# Computed density and minimum optical phonon frequency for crystals of three elements

Below are the calculated density and minimum optical phonon frequency of 12 crystals of three elements. All values come from MACE-MPA-0 calculations in MACE.

| crystal | density (g/cm³) | min. optical phonon at Γ (cm⁻¹) |
|---|---|---|
| TiAl3O6 (R3) | 4.07 | 217.26 |
| MgAs2O6 (P-42_1m) | 4.84 | 113.84 |
| LaRu4P12 (Im-3) | 5.70 | 82.79 |
| NbBiO4 (I4_1/a) | 7.35 | 65.33 |
| Hf2Sn3O10 (Cmmm) | 7.64 | 62.12 |
| CaCd2As2 (P-3m1) | 5.53 | 60.73 |
| HfVC (Pnma) | 9.71 | 56.62 |
| Mg5PbSe6 (P3m1) | 3.82 | 10.77 |
| Pt3As2Se2 (I2_13) | 11.00 | -26.46 |
| LaAl2P (P6_222) | 4.27 | -85.26 |
| KAuO2 (P-3m1) | 7.08 | -250.53 |
| YGa2N3 (Cmcm) | 6.26 | -282.71 |

Of the crystals listed, TiAl3O6 has the highest minimum optical phonon frequency (217.26 cm⁻¹) and YGa2N3 the lowest (-282.71 cm⁻¹). In this table, the density and the minimum optical phonon frequency show no clear relation. The phonon frequencies below follow the usual convention of giving imaginary values as negative numbers. Any such value means the structure is not stable in its present form.